## Exercise: maximum gap near the Fermi level and distance to the site's neighbours of chlorine-doped crystals

The table lists 12 chlorine-doped crystals together with their maximum gap near the Fermi level and distance to the site's neighbours. All values were calculated with r2SCAN in the unnamed code.

```
crystal    crystal structure                                                                 defect  max. gap near the Fermi level (eV)  mean distance to neighbours (Å)
Y2O3                    R-3c                                             Cl-doped, cell of 30 atoms                                 4.9                            2.751
La2O3                  P-3m1                                             Cl-doped, cell of 30 atoms                                 4.0                            2.751
ZrO2                  rutile                                             Cl-doped, cell of 24 atoms                                 3.9                            2.544
Sr2NbAlO6              Fm-3m                                             Cl-doped, cell of 40 atoms                                 3.3                            2.263
CaTiGeO5                C2/c                                             Cl-doped, cell of 32 atoms                                 3.0                            2.173
KYS2                    R-3m                                             Cl-doped, cell of 52 atoms                                 2.8                            2.935
Ba2ZrTiO6              Fm-3m                                             Cl-doped, cell of 40 atoms                                 2.7                            2.361
MgHgTe2                I-42d                                             Cl-doped, cell of 40 atoms                                 1.2                            3.090
ZnO                 wurtzite                                             Cl-doped, cell of 36 atoms                                 1.2                            2.401
Zn5HgSeS5               P3m1                                             Cl-doped, cell of 48 atoms                                 1.0                            2.582
HgTe                  P3_221  Cl-doped, +2.25% biaxial strain in the (0001) plane, cell of 24 atoms                                 0.6                            2.710
Ba4Se3S5                  P1                                             Cl-doped, cell of 36 atoms                                 0.4                            2.879
```

For Cl-doped Y2O3 the maximum gap near the Fermi level is 4.9 eV, the largest value in the table. For Cl-doped Ba4Se3S5 it is 0.4 eV, the smallest value. Plotting the maximum gap near the Fermi level against the distance to the site's neighbours would give a scattered picture. In this table the two show no clear connection. Consider only the 7 crystals that contain oxygen. Their mean maximum gap near the Fermi level comes to 3.3 eV. The remaining crystals give a mean of 1.2 eV.